## Comparison of point defects in crystals that contain molybdenum by density of states near the Fermi level, maximum shift of a host atom and outward shift of the neighbours

Below are the density of states near the Fermi level, maximum shift of a host atom and outward shift of the neighbours of 10 point defects in crystals that contain molybdenum, obtained from PBE calculations in the unnamed plane-wave code.

| crystal | crystal structure | defect | DOS within 0.4 eV of the Fermi level (states/eV per atom) | max. shift of a host atom (Å) | mean outward shift of neighbours (Å) |
|---|---|---|---|---|---|
| ReMoO6 | P4mm | O vacancy (next to 1 Mo and 1 Re), cell of 31 atoms | 0.2 | 0.32 | 0.15 |
| MoSi3C4 | Cm | C-on-Si antisite (site 5 of 6), cell of 32 atoms | 0.2 | 0.28 | -0.20 |
| TaNbMoSi6 | P2 | Nb-on-Si antisite (next to 1 Mo, 3 Nb, 9 Si and 1 Ta), cell of 36 atoms | 0.3 | 0.13 | 0.02 |
| W2MoSi6 | Fmmm | Si vacancy (next to 1 Mo, 5 Si and 4 W), cell of 26 atoms | 0.4 | 0.12 | -0.01 |
| NiMoP2 | P6_3/mmc | P vacancy, cell of 31 atoms | 0.4 | 0.11 | 0.04 |
| W6MoN7 | Cm | W vacancy (site 3 of 6), cell of 41 atoms | 0.4 | 0.14 | 0.03 |
| WMoN2 | Pmm2 | Mo vacancy, cell of 31 atoms | 0.5 | 0.10 | 0.04 |
| HfMoN2 | P-6m2 | Hf vacancy, cell of 31 atoms | 0.5 | 0.16 | -0.02 |
| MoP | WC type | P vacancy, cell of 35 atoms | 0.5 | 0.05 | 0.01 |
| TiTaMo4 | Amm2 | Mo-on-Ta antisite, cell of 36 atoms | 0.7 | 0.03 | -0.01 |

- Crystals with a higher density of states near the Fermi level tend to have a smaller maximum shift of a host atom.
- Compared with the Si vacancy in W2MoSi6, the Hf vacancy in HfMoN2 has a higher density of states near the Fermi level (0.5 states/eV per atom against 0.4 states/eV per atom) but a larger maximum shift of a host atom (0.16 Å against 0.12 Å), contrary to the trend.
- At the top of the maximum shift of a host atom scale stands the O vacancy in ReMoO6 with 0.32 Å, at the bottom the Mo-on-Ta antisite in TiTaMo4 with 0.03 Å.